Crystals that contain antimony, density of states near the Fermi level, density and volume per atom

I calculated the density of states near the Fermi level, density and volume per atom of 10 crystals that contain antimony with r2SCAN in VASP 6.6.1, and the table below lists the results. The column with mean atomic mass is taken from the formula, not from any calculation.

| crystal | mean atomic mass (u) | DOS within 0.2 eV of the Fermi level (states/eV per atom) | density (g/cm³) | volume per atom (Å³) |
|---|---|---|---|---|
| BiSbO4 (P-4m2) | 66 | 0.2 | 8.6 | 12.7 |
| VSbC2 (P6_3mc) | 49 | 0.6 | 5.9 | 13.9 |
| Ni6SbTe2 (I4mm) | 81 | 0.6 | 8.9 | 15.2 |
| VSb3N5 (Cm) | 54 | 0.2 | 5.7 | 15.6 |
| TiOsSb (P31m) | 120 | 0.5 | 10.9 | 18.2 |
| AlIn2SbP2 (P-3m1) | 73 | 0.4 | 5.7 | 21.5 |
| InAgAu2Sb (P3m1) | 148 | 0.4 | 10.9 | 22.5 |
| In2BSbAs2 (I-4m2) | 85 | 0.2 | 5.7 | 25.0 |
| TlSb2 (P6/mmm) | 149 | 0.5 | 8.5 | 29.0 |
| YAl3Sb4 (Pmm2) | 82 | 0.3 | 4.5 | 30.6 |

Crystals with a larger volume per atom mostly have a higher mean atomic mass as well, though not without exceptions. An exception I find is YAl3Sb4, whose volume per atom (30.6 Å³) is larger than that of InAgAu2Sb (22.5 Å³) while its mean atomic mass (82 u) is lower than that of InAgAu2Sb (148 u). The volume per atom ranges from 12.7 Å³ for BiSbO4 to 30.6 Å³ for YAl3Sb4.